The table below lists the density, mean nearest-neighbour distance, elastic constant C13 and shear modulus of 8 crystals of space group R3m, as calculated with PET-OMat-S+D3(BJ) in UPET.

| crystal | density (g/cm³) | mean nearest-neighbour distance (Å) | C13 (GPa) | shear modulus (GPa) |
|---|---|---|---|---|
| YSc4Al2N7 | 4.62 | 2.188 | 92 | 138 |
| Ti2GaNi2P | 6.20 | 2.357 | 97 | 82 |
| Ti2InNi2P | 6.56 | 2.361 | 104 | 66 |
| Ti2AlNi2P | 5.31 | 2.365 | 89 | 86 |
| Al5As2P3 | 2.95 | 2.383 | 43 | 44 |
| Mg5TeSe2S2 | 3.05 | 2.515 | 36 | 15 |
| Mg2AsCl | 2.61 | 2.528 | 16 | 9 |
| BiPTe2Se | 7.00 | 2.861 | 32 | 23 |

The elastic constant C13 ranges from 16 GPa for Mg2AsCl to 104 GPa for Ti2InNi2P. A tendency is apparent: where the mean nearest-neighbour distance is larger, the elastic constant C13 is usually lower. This does not hold for Ti2InNi2P and YSc4Al2N7. The mean nearest-neighbour distance is 2.361 Å for Ti2InNi2P and 2.188 Å for YSc4Al2N7, whereas the elastic constant C13 is 104 GPa for Ti2InNi2P and 92 GPa for YSc4Al2N7, so that the elastic constant C13 of Ti2InNi2P is higher. Going down the group for the one changing element, the elastic constant C13 increases consistently: Ti2AlNi2P 89 GPa, Ti2GaNi2P 97 GPa, Ti2InNi2P 104 GPa. Not every crystal considered here is necessarily one that can be made. Calculations of this kind do not decide that, and some of the crystals exist only on paper.